**Calculated band gap, density and formation energy of crystals of space group P-3m1 that contain selenium**

This table contains band gap, density and formation energy of 15 crystals of space group P-3m1 that contain selenium, computed at the rev-vdW-DF2 level with CP2K 2026.2. The mean atomic mass is not a calculated result. It follows directly from the chemical formula.

```
crystal,mean atomic mass (u),band gap (eV),density (g/cm³),formation energy (eV/atom)
Hf2Se3S,104.3,0.5,7.07,-1.4911
Hf2PtSe2S4,93.1,0.6,7.06,-1.2071
Sr2Bi2Se5,109.8,0.6,6.01,-1.1479
Ca2Bi2Se5,99.2,0.8,5.81,-1.1447
Ba2Bi2Se5,120.8,0.5,6.12,-1.1131
Ti2PtSe2S4,64.1,0.0,5.29,-1.0378
HfPtSe2S2,99.3,0.3,7.57,-0.9407
ZrSn3Se8,89.9,0.3,5.59,-0.5699
Pb2Bi2Se5,136.4,0.3,7.53,-0.4902
Cd2Bi2Se5,115.3,0.2,7.10,-0.4613
PtSn2Se2S4,79.9,0.2,5.88,-0.3759
PtSnSe2S2,89.3,0.3,6.62,-0.3661
PtGe2Se2S4,69.6,0.0,5.63,-0.3037
MoSn3Se8,90.3,0.0,5.88,-0.2564
WSn3Se8,97.6,0.0,6.34,-0.2184
```

Crystals with a higher formation energy mostly have a smaller band gap. An exception is seen for PtSnSe2S2 and Ti2PtSe2S4: PtSnSe2S2 has the higher formation energy of the two (-0.3661 eV/atom against -1.0378 eV/atom), yet its band gap is larger (0.3 eV against 0.0 eV). Averaged over the 3 crystals that contain hafnium, the formation energy is -1.2130 eV/atom. The remaining crystals average -0.6238 eV/atom.